### Computed Young's modulus and volume per atom of selected crystals that contain germanium

This table lists the Young's modulus and volume per atom of 10 crystals that contain germanium, calculated with WC in GPAW. The mean atomic mass is not a calculated result. It follows directly from the chemical formula.

| crystal | structure | mean atomic mass (u) | Young's modulus (GPa) | volume per atom (Å³) |
|---|---|---|---|---|
| TaGe | rock salt | 126.79 | 172.0 | 17.70 |
| HfNiGe | half-Heusler | 103.27 | 224.5 | 16.29 |
| GeSn | zinc blende | 95.67 | 77.3 | 28.56 |
| Si2GeSn | P-4m2 | 61.88 | 111.7 | 24.10 |
| BaGe2PbO6 | Fm-3m | 58.58 | 287.3 | 11.72 |
| SrGe2PbO6 | Fm-3m | 53.61 | 301.0 | 11.24 |
| SiGe | zinc blende | 50.36 | 137.4 | 21.44 |
| Mg2Ge | antifluorite | 40.41 | 102.4 | 21.58 |
| Si3Ge | P-4m2 | 39.22 | 144.3 | 20.74 |
| Si3Ge2C3 | Fmm2 | 33.19 | 280.8 | 13.23 |

Of the crystals listed, SrGe2PbO6 has the highest Young's modulus (301.0 GPa) and GeSn the lowest (77.3 GPa). The Young's modulus and the volume per atom broadly move in opposite directions: where the Young's modulus is higher, the volume per atom is usually smaller. The tendency does not hold for Si2GeSn and Mg2Ge. Although the Young's modulus of Si2GeSn is higher (111.7 GPa compared with 102.4 GPa), its volume per atom, 24.10 Å³, is larger than that of Mg2Ge, 21.58 Å³.